We ran RPBE calculations in the unnamed code for 15 crystals of two elements. The table shows the resulting volume per atom and density. The column for mean atomic mass comes from the formula alone.

```
crystal     structure  volume per atom (Å³)  density (g/cm³)  mean atomic mass (u)
Be2C     antifluorite                  6.90              2.4                  10.0
ScAl3      Cu3Au type                 17.73              2.9                  31.5
NiO         rock salt                  9.77              6.3                  37.3
MnS       zinc blende                 15.85              4.6                  43.5
CuS           WC type                 33.52              2.4                  47.8
ZnS          wurtzite                 20.96              3.9                  48.7
AlRu        CsCl type                 13.79              7.7                  64.0
EuO         rock salt                 16.90              8.3                  84.0
TiPd2          I4/mmm                 16.00              9.0                  86.9
LuN         rock salt                 13.85             11.3                  94.5
GaSb            I-4m2                 24.90              6.4                  95.7
SnAs        rock salt                 25.14              6.4                  96.8
WC            WC type                 10.64             15.3                  97.9
LaSe        rock salt                 29.24              6.2                 108.9
PbSe        CsCl type                 28.14              8.4                 143.1
```

Crystals with a higher density mostly have a higher mean atomic mass as well. EuO breaks the pattern when set beside LaSe. Its density is higher (8.3 g/cm³ against 6.2 g/cm³). Its mean atomic mass, however, is lower (84.0 u against 108.9 u).

Why is LaSe less dense than EuO when its atoms are heavier? Its atoms take up more room. The volume per atom is 29.24 Å³ for LaSe and 16.90 Å³ for EuO. Since density is mass over volume per atom, that is the full explanation. The comparison of NiO with ZnS gives one more exception. Here NiO has the higher density of the two, at 6.3 g/cm³ compared with 3.9 g/cm³. But NiO has a lower mean atomic mass, at 37.3 u compared with 48.7 u for ZnS. The atoms of ZnS are heavier than those of NiO. Even so, ZnS is less dense. Each atom of ZnS takes up 20.96 Å³, while each atom of NiO takes up 9.77 Å³. The larger volume per atom fully accounts for the lower density. Among the entries, 3 contain sulfur. Their density averages 3.6 g/cm³, while the other crystals average 7.6 g/cm³. NiO has a density of 6.3 g/cm³ and GaSb one of 6.4 g/cm³. Their mean atomic mass values, 37.3 u and 95.7 u, lie well apart.